**Density and volume per atom of crystals of space group P3m1 that contain phosphorus: calculated values**

Below, 12 crystals of space group P3m1 that contain phosphorus are listed together with their density and volume per atom, which were obtained from GFN1-xTB calculations in tblite. It should be kept in mind that the mean atomic mass is given by the formula alone.

```
crystal       density (g/cm³)  volume per atom (Å³)  mean atomic mass (u)
Ga3InAsP3               4.367                  23.4                    61
In6SbAs3P2              5.339                  28.4                    91
Al3InAs2P2              3.732                  22.7                    51
AlGa2As2P               4.226                  22.7                    58
Ga6SbAs3P2              4.721                  24.2                    69
Ga5InAsP5               4.158                  23.1                    58
B3PN2                   3.224                   7.8                    15
B8P7N                   2.961                  11.1                    20
In6As3P2N               5.372                  25.5                    82
AlB3P4                  2.677                  14.2                    23
Ga2In2SbAsP2            5.041                  25.8                    78
AlIn5P6                 4.248                  25.6                    66
```

A tendency is seen for the volume per atom to rise with the mean atomic mass: a higher mean atomic mass mostly goes with a larger volume per atom. An exception is found in Ga6SbAs3P2 and AlIn5P6: the mean atomic mass of Ga6SbAs3P2 is higher (69 u against 66 u), yet its volume per atom is smaller (24.2 Å³ against 25.6 Å³).